## Computed ionisation energy and band gap of films with (0001) faces

We calculated ionisation energy and band gap for 10 films with (0001) faces with PBE in SIESTA, and the results are collected in the table below. The geometries were taken as relaxed with PBEsol, a different method from the one used for these results.

| crystal | crystal structure | film | ionisation energy (eV) | band gap (eV) |
|---|---|---|---|---|
| Al2O3(0001) | R-3c | 13.0 Å | 6.6 | 5.07 |
| Sc2O3(0001) | R-3c | 7.1 Å | 8.3 | 4.84 |
| La2O3(0001) | P-3m1 | 12.1 Å | 5.4 | 4.07 |
| AlGaO3(0001) | R-3 | 17.7 Å | 6.6 | 3.85 |
| MgTiO3(0001) | – | 9 Å, Mg at the surface | 5.9 | 3.68 |
| SiO2(0001) | P3_221 | 5.5 Å | 8.3 | 3.56 |
| CdSnO3(0001) | R-3 | 10.0 Å | 6.3 | 1.68 |
| GaInO3(0001) | R-3 | 4.7 Å | 5.2 | 1.44 |
| InCu3O2(0001) | R-3m | 6.5 Å | 4.7 | 0.95 |
| Ge(0001) | P6_3/mmc | 19.7 Å, H-capped | 4.2 | 0.23 |

In most cases a higher ionisation energy goes along with a larger band gap. SiO2(0001) goes against this: its ionisation energy is higher than that of La2O3(0001) (8.3 eV against 5.4 eV), yet its band gap is smaller (3.56 eV against 4.07 eV).